Computed distance to the site's neighbours, substitution energy and change in volume per atom across copper-doped crystals

For 18 copper-doped crystals, the distance to the site's neighbours, substitution energy and change in volume per atom were calculated with HSE06 using the unnamed plane-wave code, and the table gives the results.

```
crystal,crystal structure,defect,mean distance to neighbours (Å),substitution energy (eV),change in volume (%)
RuSi,CsCl type,"Cu-doped, cell of 32 atoms",2.5011,3.34,0.121
AlRu,CsCl type,"Cu-doped, cell of 32 atoms",2.5445,2.85,-0.315
Nb3Pt,Pm-3n,"Cu-doped, cell of 32 atoms",2.8334,2.15,-0.432
PtSi,Pnma,"Cu-doped, cell of 32 atoms",2.6259,1.88,-0.507
Mg4Pd3,R-3,"Cu-doped, cell of 28 atoms",2.9698,1.51,0.038
CdO,rock salt,"Cu-doped, cell of 32 atoms",2.2271,1.38,-1.189
Pd2Si,P-62m,"Cu-doped, cell of 27 atoms",2.4535,1.09,-0.625
Ga5Ni,I4/mcm,"Cu-doped, cell of 24 atoms",2.6276,1.07,1.709
PtMo3,Pm-3n,"Cu-doped, cell of 32 atoms",2.7228,1.00,-0.610
La2GaIn,P4/mmm,"Cu-doped, cell of 32 atoms",3.2483,0.98,-0.073
Ba3Al3Ga2,P6_3/mmc,"Cu-doped, cell of 32 atoms",2.5095,0.96,-0.274
In3Au4Sn3,P3m1,"Cu-doped, cell of 30 atoms",2.7609,0.48,-1.139
Ti,hcp,"Cu-doped, cell of 36 atoms",2.8586,0.39,-0.929
SrNi2Ge,P6_3/mmc,"Cu-doped, cell of 32 atoms",2.4710,0.25,0.677
AuSn,NiAs type,"Cu-doped, cell of 32 atoms",2.7750,0.20,-1.017
AlPt3,P4/mbm,"Cu-doped, cell of 32 atoms",2.7821,0.19,-0.562
ZrAg5,P4/mmm,"Cu-doped, cell of 24 atoms",2.9375,0.16,-1.077
NbCr2,cubic Laves,"Cu-doped, cell of 24 atoms",2.5115,-0.19,0.059
```

At 3.2483 Å, the distance to the site's neighbours of Cu-doped La2GaIn is the largest in the set, and at 2.2271 Å, that of Cu-doped CdO is the smallest. Across the table, the distance to the site's neighbours says little about the substitution energy. With almost equal distances to the site's neighbours of 2.8334 Å and 2.8586 Å, the crystals Cu-doped Nb3Pt and Cu-doped Ti still differ in substitution energy, at 2.15 eV and 0.39 eV.